## The band gap and effective hole mass of crystals that contain sodium

This table holds calculated values, not measured ones: the band gap and effective hole mass of 10 crystals that contain sodium, obtained with optB88-vdW in CP2K. Unlike the other columns, the mean atomic mass follows from the formula alone.

```
crystal     structure  mean atomic mass (u)  band gap (eV)  hole mass (mₑ)
K3NaTe2O8       P-3m1                  37.4            2.3            2.68
Na3P        ReO3 type                  25.0            0.4            1.40
NaLiTaNbS6         R3                  49.6            0.9            1.06
Na2TaNbS6          R3                  51.2            0.9            0.96
NaS          P6_3/mmc                  27.5            1.1            0.95
NaInS2           R-3m                  50.5            1.7            0.81
Na2YAuCl6       Fm-3m                  54.5            1.8            0.79
NaInSe2          R-3m                  73.9            0.9            0.65
Na2Cd3Te4       P-43m                  99.3            0.8            0.24
Na2SnPbI6        P4/m                 113.3            1.2            0.20
```

The largest effective hole mass in the table belongs to K3NaTe2O8, at 2.68 mₑ, and the smallest to Na2SnPbI6, at 0.20 mₑ. A higher mean atomic mass usually goes with a smaller effective hole mass here. The tendency does not hold for NaLiTaNbS6 and NaS. The mean atomic mass of NaLiTaNbS6 is 49.6 u and that of NaS is 27.5 u, but the effective hole mass of NaLiTaNbS6, 1.06 mₑ, is larger than the 0.95 mₑ of NaS.